Crystals of three elements: density and elastic constant C12

For this table we took 11 crystals of three elements and ran SevenNet-l3i5 calculations in SevenNet to get their density and elastic constant C12. The mean atomic mass column came from the formulas, not from the calculations.

```
crystal            density (g/cm³)  C12 (GPa)  mean atomic mass (u)
Sr2AsF (P4/mmm)                4.2         37                    67
Co2RhRu (P3m1)                10.5        198                    80
Ni2IrSi6 (I4/mmm)              6.2        127                    53
FeRhSi (P-62m)                 7.6        159                    62
LaZn2Al2 (P-3m1)               4.8         40                    65
Hg3SeS2 (P3m1)                 7.3         40                   124
Hg2SeS (P3m1)                  7.3         40                   128
InFe6Si (R-3m)                 7.9        125                    60
La2CoO4 (I4/mmm)               6.8         78                    57
Zr4Ni7Ge6 (Im-3m)              8.2        115                    71
Co3Ni3Ru2 (P-4m2)             10.1        203                    69
```

Crystals whose density was higher usually had an elastic constant C12 that was higher as well, with some exceptions. Take Hg3SeS2 and Ni2IrSi6. Hg3SeS2 had a higher density (7.3 g/cm³ vs. 6.2 g/cm³) but a lower elastic constant C12 (40 GPa vs. 127 GPa), which went against the trend. The 3 crystals that contain cobalt had a mean elastic constant C12 of 160 GPa, compared with 85 GPa for the others. Co3Ni3Ru2 stood out with the highest elastic constant C12 of the set, 203 GPa, and Sr2AsF with the lowest elastic constant C12, 37 GPa.